# Minimum direct gap and formation energy for crystals of space group R3m

For each of 8 crystals of space group R3m, the file records the minimum direct gap and formation energy as calculated with PBE using VASP.

| crystal | minimum direct gap (eV) | formation energy (eV/atom) |
|---|---|---|
| Mg3ZnO4 | 2.323 | -2.309 |
| ZnAlInO4 | 1.753 | -2.034 |
| BaYbPI | 1.513 | -1.461 |
| Zn3Cd2S5 | 1.304 | -0.706 |
| Y3Sc3GaN7 | 1.015 | -1.500 |
| LiAlSe2 | 0.732 | -0.975 |
| SnPb4Te2Se3 | 0.436 | -0.469 |
| SnPb4SeS4 | 0.264 | -0.517 |

On the whole, formation energy and minimum direct gap move in opposite directions: where the formation energy is higher, the minimum direct gap tends to be smaller. One counter-example is BaYbPI, whose formation energy of -1.461 eV/atom is higher than the -1.500 eV/atom of Y3Sc3GaN7. Even so, its minimum direct gap is larger, at 1.513 eV compared with 1.015 eV. Splitting the table, the 3 crystals that contain selenium average 0.477 eV in minimum direct gap, and the remainder 1.582 eV.